Computed mean nearest-neighbour distance and formation energy for crystals of space group Pm

The following table gives calculated values of mean nearest-neighbour distance and formation energy for 14 crystals of space group Pm. The calculations were carried out in UPET at the PET-OMat-S level.

| crystal | mean nearest-neighbour distance (Å) | formation energy (eV/atom) |
|---|---|---|
| Ta2PtWSiGe3 | 2.5525 | -0.0174 |
| Pd3IrSi4 | 2.4299 | -0.5836 |
| Cu5Au3Sn8 | 2.6527 | -0.0972 |
| Ni3PtSi2Ge2 | 2.3468 | -0.4224 |
| Ni3Pd3Si2Ge | 2.3698 | -0.5340 |
| Co2Ni2SiGe3 | 2.3274 | -0.3191 |
| PdPtSi | 2.4516 | -0.6945 |
| Sc3B5As7P | 2.1427 | -0.1983 |
| Li2Sb2Se3S | 2.6386 | -0.6200 |
| Co2Ag2Si3Ge | 2.3752 | -0.0719 |
| ZrNi2PdSi4 | 2.3825 | -0.4634 |
| CoNi2IrSi4 | 2.3176 | -0.5400 |
| Ni3OsB4 | 1.9794 | -0.1867 |
| Ga2In2As3P | 2.4982 | -0.2777 |

Sorting the crystals by mean nearest-neighbour distance does not bring their formation energy into any recognizable order. Within the table, Ta2PtWSiGe3 has the highest formation energy, at -0.0174 eV/atom, while PdPtSi has the lowest, at -0.6945 eV/atom.